## Table of densities of states near the Fermi level for crystals of four elements

Using Quantum ESPRESSO and RPBE, we obtained the densities of states near the Fermi level of 9 crystals of four elements, listed in the table that follows. The crystal structures had been relaxed with PBE before these calculations. The mean atomic mass in the table is not a calculated quantity. It follows directly from the chemical formula.

| crystal | mean atomic mass (u) | DOS within 0.2 eV of the Fermi level (states/eV per atom) |
|---|---|---|
| ZrTiSiGe (Pmm2) | 60 | 0.436 |
| TiNbSiGe (Pmmm) | 60 | 0.507 |
| SrGaNi2Si (I4mm) | 61 | 0.616 |
| Nb4WC2N3 (P-6m2) | 62 | 0.359 |
| RbTaCuN2 (P-4m2) | 72 | 0.612 |
| Cu2MoSnSe6 (R3) | 82 | 0.443 |
| TiTaSiGe (Pmm2) | 82 | 0.488 |
| TaNbAsP (Imm2) | 95 | 0.170 |
| Cu2MoSnTe6 (R3) | 111 | 0.564 |

Looking at the density of states near the Fermi level, the largest value belongs to SrGaNi2Si (0.616 states/eV per atom) and the smallest to TaNbAsP (0.170 states/eV per atom). Knowing the mean atomic mass of a crystal in this set says little about its density of states near the Fermi level. The mean density of states near the Fermi level is 0.345 states/eV per atom among the 3 entries that contain niobium and 0.526 states/eV per atom among those that do not.